Calculated Debye temperature and maximum zone-centre phonon frequency without LO shift of crystals of space group P4/nmm that contain arsenic

For 10 crystals of space group P4/nmm that contain arsenic, the Debye temperature and maximum zone-centre phonon frequency without LO shift were calculated with PBEsol using VASP, and the results are given in the table.

```
crystal,elastic Debye temperature (K),"max. phonon at Γ, no LO shift (cm⁻¹)"
LiBeAs,439.1,564.8
WSiAs,382.8,453.3
NbSiAs,505.9,427.6
NaFeAs,337.9,313.4
NaMgAs,311.4,310.2
BaZnAsF,236.8,271.9
ScCuAs2,382.3,236.7
CdCoAs,276.5,231.5
YCuAs2,364.1,223.9
KCdAs,212.6,175.9
```

- Values of the maximum zone-centre phonon frequency without LO shift range from 175.9 cm⁻¹ for KCdAs to 564.8 cm⁻¹ for LiBeAs.
- A broad positive relation between Debye temperature and maximum zone-centre phonon frequency without LO shift is seen: the crystals with a higher Debye temperature mostly show a higher maximum zone-centre phonon frequency without LO shift.
- The tendency does not hold for YCuAs2 and BaZnAsF. With a Debye temperature of 364.1 K, YCuAs2 exceeds BaZnAsF (236.8 K), but its maximum zone-centre phonon frequency without LO shift, 223.9 cm⁻¹, is lower than that of BaZnAsF, 271.9 cm⁻¹.
- Likewise, the Debye temperature of ScCuAs2 is higher than that of NaFeAs (382.3 K compared with 337.9 K), whereas its maximum zone-centre phonon frequency without LO shift is lower (236.7 cm⁻¹ against 313.4 cm⁻¹).